The table lists 10 crystals that contain lead together with their density of states near the Fermi level and Fermi velocity, as calculated with LDA in SIESTA. The crystal structures were relaxed beforehand with PBEsol. Unlike the other columns, the mean atomic mass comes straight from the formula rather than from the calculations.

```
crystal               DOS within 0.2 eV of the Fermi level (states/eV per atom)  mean Fermi velocity (×10⁵ m/s)  mean atomic mass (u)
GePb2C (R3m)                                                               0.39                           9.026                   125
MgPb (Pmma)                                                                0.41                          11.705                   116
YZnPb (half-Heusler)                                                       0.61                           5.645                   120
InPbTe2 (P4/mmm)                                                           0.40                           5.712                   144
YCdPb (half-Heusler)                                                       0.65                           5.133                   136
VSnPbC (P3m1)                                                              0.79                           2.499                    97
YGaPb (half-Heusler)                                                       0.73                           5.344                   122
HgPbSeS (Pmm2)                                                             0.17                           6.040                   130
CuPt2Pb (Heusler)                                                          0.55                           6.738                   165
Li2MgPb (Heusler)                                                          0.24                           8.788                    61
```

As a rough rule here, the higher the Fermi velocity, the lower the density of states near the Fermi level. MgPb and HgPbSeS go against this. The Fermi velocity of MgPb is higher (11.705 ×10⁵ m/s versus 6.040 ×10⁵ m/s), but its density of states near the Fermi level, 0.41 states/eV per atom, is higher than the 0.17 states/eV per atom of HgPbSeS. Likewise, CuPt2Pb has a higher Fermi velocity than InPbTe2 (6.738 ×10⁵ m/s and 5.712 ×10⁵ m/s), while its density of states near the Fermi level is higher, with 0.55 states/eV per atom for CuPt2Pb and 0.40 states/eV per atom for InPbTe2. None of the other crystals reaches the density of states near the Fermi level of VSnPbC, which is 0.79 states/eV per atom, and none goes below that of HgPbSeS, which is 0.17 states/eV per atom. For the 3 crystals that contain yttrium, the density of states near the Fermi level comes to 0.66 states/eV per atom on average, against 0.42 states/eV per atom for the remaining ones.